**Band gaps of crystals that contain titanium**

Calculations with r2SCAN0, run in VASP 6.6.1, provide the band gaps of the 15 crystals that contain titanium listed below. Before the calculations, the structures were relaxed with PBEsol. The column for mean atomic mass follows from the formula of each crystal and does not depend on the calculations.

| crystal | structure | mean atomic mass (u) | band gap (eV) |
|---|---|---|---|
| TiSiO4 | P2 | 23.32 | 6.857 |
| MgTiO3 | R-3 | 24.03 | 6.397 |
| Rb2Ti2Ag2PN3 | Fmm2 | 55.54 | 1.887 |
| HfTi3O8 | Cmmm | 37.51 | 4.601 |
| SrTi2SnO6 | P4/mmm | 39.81 | 3.557 |
| SrTiO3 | P4/mbm | 36.70 | 4.416 |
| HfTiSn2O8 | C2/m | 49.31 | 4.898 |
| TiSnO3 | cubic perovskite | 42.91 | 2.957 |
| Rb2Ti2Au2PN3 | Fmm2 | 73.36 | 2.038 |
| NaLaTi2O6 | P4/mmm | 35.36 | 4.523 |
| PbTiO3 | cubic perovskite | 60.61 | 3.739 |
| MgTiSe3 | R-3 | 61.82 | 1.930 |
| Rb2Ti2Cu2PN3 | Fmm2 | 46.68 | 2.151 |
| KTi2AlO6 | Amm2 | 25.78 | 5.757 |
| Ba2ZrTiO6 | Fm-3m | 50.97 | 4.959 |

As a rule, those crystals whose mean atomic mass is higher have a band gap that is smaller. Not every pair follows the trend. Ba2ZrTiO6, whose mean atomic mass is higher than that of SrTi2SnO6 (50.97 u versus 39.81 u), has a band gap of 4.959 eV, which is larger than the 3.557 eV found for SrTi2SnO6. The band gap ranges from 1.887 eV for Rb2Ti2Ag2PN3 to 6.857 eV for TiSiO4.